Calculations with PBEsol in Quantum ESPRESSO 7.5 gave the maximum atomic spin moment and maximum gap near the Fermi level of 12 point defects in crystals that contain oxygen, which are collected in the table below.

| crystal | crystal structure | defect | max. spin moment of an atom (μB) | max. gap near the Fermi level (eV) |
|---|---|---|---|---|
| ZrHfGe2O8 | I-4 | 25% Ga | 0.100 | 4.01 |
| ZnHgSeSO8 | Pm | F-doped, cell of 24 atoms | 0.150 | 1.58 |
| SiO2 | P4_12_12 | 12.5% B | 0.157 | 5.42 |
| SrLaAlO4 | I4mm | Pb-doped, cell of 35 atoms | 0.172 | 2.21 |
| Li2WO4 | spinel | V-doped, cell of 28 atoms | 0.174 | 3.84 |
| LiNbO3 | R-3 | H interstitial, cell of 41 atoms | 0.191 | 3.12 |
| CoAgO2 | P6_3/mmc | Mg-doped, cell of 32 atoms | 0.221 | 0.32 |
| SrTiO3 | P4/mmm | 8.33% N, +1% biaxial strain in the (001) plane | 0.409 | 1.26 |
| HfTiO4 | Pmc2_1 | 6.25% N | 0.530 | 1.47 |
| ScGaO3 | C2/m | 8.33% N | 0.554 | 2.16 |
| Ta2O5 | Cmmm | N-doped, cell of 28 atoms | 0.559 | 1.10 |
| MgZnO2 | P-6m2 | Cu-doped, cell of 32 atoms | 0.616 | 0.48 |

The table showed a tendency for the maximum atomic spin moment to be smaller in crystals where the maximum gap near the Fermi level was larger. Compared with F-doped ZnHgSeSO8, V-doped Li2WO4 had a larger maximum gap near the Fermi level, 3.84 eV against 1.58 eV, and yet a larger maximum atomic spin moment, 0.174 μB against 0.150 μB, contrary to the tendency. In the comparison of ScGaO3 with 8.33% N with Mg-doped CoAgO2, the tendency did not hold either. ScGaO3 with 8.33% N reached the larger maximum gap near the Fermi level of the two (2.16 eV versus 0.32 eV), yet its maximum atomic spin moment (0.554 μB) was larger than that of Mg-doped CoAgO2 (0.221 μB). Of the crystals in the table, SiO2 with 12.5% B had the largest maximum gap near the Fermi level, at 5.42 eV, and Mg-doped CoAgO2 the smallest, at 0.32 eV.